**Table of crystals that contain oxygen with maximum atomic spin moments**

Here are 7 crystals that contain oxygen with their maximum atomic spin moments. These values come from LDA+U calculations run in VASP 6.6.1. Before these calculations, the structures had been relaxed with a different method, rVV10. The mean atomic mass is listed for reference. It is fixed by the composition, not computed.

```
crystal       structure  mean atomic mass (u)  max. spin moment of an atom (μB)
NiCuH4O4            P-1                    19                             1.789
VCuH4O4             P-1                    18                             1.886
CoCuH4O4            P-1                    19                             2.770
CrAlCl2O2          Pmm2                    30                             3.025
MnAlCl2O2          Pmm2                    31                             3.923
MnCrAl2Cl4O4       Fmm2                    31                             3.927
FeClO              Pmmn                    36                             4.212
```

In this set, FeClO has the largest maximum atomic spin moment, 4.212 μB, and NiCuH4O4 the smallest, 1.789 μB. As a rough rule, crystals with a higher mean atomic mass here also tend to have a larger maximum atomic spin moment, though not in every case. Compare NiCuH4O4 with VCuH4O4. Although NiCuH4O4 has the higher mean atomic mass, 19 u against 18 u, its maximum atomic spin moment of 1.789 μB is smaller than that of VCuH4O4, 1.886 μB. The mean maximum atomic spin moment is 3.772 μB for the 4 crystals that contain chlorine and 2.148 μB for all the others.